# Distance to the site's neighbours, density of states near the Fermi level and change in volume per atom in a set of point defects in crystals that contain beryllium

The following table contains calculated values: the distance to the site's neighbours, density of states near the Fermi level and change in volume per atom of 9 point defects in crystals that contain beryllium, obtained with PBE in GPAW 26.7.0.

\begin{tabular}{lrrrrr}
\hline
crystal & crystal structure & defect & mean distance to neighbours (Å) & DOS within 0.4 eV of the Fermi level (states/eV per atom) & change in volume (\%) \\
\hline
Be2B & antifluorite & Ni-doped, cell of 48 atoms & 1.9634 & 0.2 & 0.86 \\
Be5Au & F-43m & 2.5\% Si & 2.2367 & 0.2 & 1.82 \\
Be5Al4Fe2 & C2/m & Li-doped, cell of 33 atoms & 2.2869 & 0.4 & 1.26 \\
YNbBe2SiGe & P3m1 & 25\% Sb & 2.3374 & 0.3 & 2.87 \\
Be2Cu & cubic Laves & 25\% Pd & 2.5557 & 0.2 & 2.83 \\
ZnBe4Cu & F-43m & 12.5\% Pt & 2.5774 & 0.1 & 0.63 \\
BeAu & P2\_13 & 25\% In & 2.6610 & 0.2 & 4.95 \\
BeGeAs2 & R3m & Bi-doped, cell of 28 atoms & 2.7627 & 0.1 & 2.88 \\
CaBe2Ge2 & P4/nmm & Hf-doped, cell of 40 atoms & 3.0747 & 0.2 & -1.48 \\
\hline
\end{tabular}

The change in volume per atom ranges from −1.48 % for Hf-doped CaBe2Ge2 to 4.95 % for BeAu with 25% In. The change in volume per atom does not follow the distance to the site's neighbours in any evident way here.